**The surface energy and mean nearest-neighbour distance of films that contain gallium**

For 13 films that contain gallium, we collect here the surface energy and mean nearest-neighbour distance as calculated with PET-OMat-S using UPET.

| crystal | crystal structure | film | surface energy (J/m²) | mean nearest-neighbour distance (Å) |
|---|---|---|---|---|
| Ga3Ni2(0001) | P-3m1 | 9.9 Å | 1.359 | 2.4516 |
| GaAlP2(11-20) | R3m | 11.6 Å | 0.822 | 2.3593 |
| GaIr(110) | CsCl type | 4.3 Å | 1.409 | 2.6546 |
| AlGa4Sb2As3(11-20) | R3m | 4.1 Å | 0.392 | 2.4951 |
| GaSb(100) | I-4m2 | 13.9 Å | 0.246 | 2.8651 |
| GaIn3P4(11-20) | R3m | 6.1 Å | 0.616 | 2.4854 |
| GaInAs2(11-20) | R3m | 6.3 Å | 0.486 | 2.5265 |
| LaGa2Ni(100) | Cmmm | 6.4 Å | 1.014 | 2.5831 |
| MnCr3AlGa(110) | P4mm | 8.2 Å | 1.990 | 2.4104 |
| MnGa(110) | P4/mmm | 7.6 Å | 1.291 | 2.6214 |
| CaGa2(11-20) | P6_3/mmc | 9.0 Å | 0.899 | 2.7872 |
| Al2Ga2InAs5(11-20) | R3m | 8.1 Å | 0.548 | 2.4846 |
| Ga3As2P(100) | Imm2 | 3.9 Å | 0.478 | 2.3668 |

Of all entries, MnCr3AlGa(110) shows the highest surface energy, 1.990 J/m², and GaSb(100) the lowest, 0.246 J/m². We find no consistent pattern linking the mean nearest-neighbour distance to the surface energy in this table. Taken as a group, the 4 crystals that contain arsenic show a mean surface energy of 0.476 J/m². For the remaining crystals the mean is 1.072 J/m².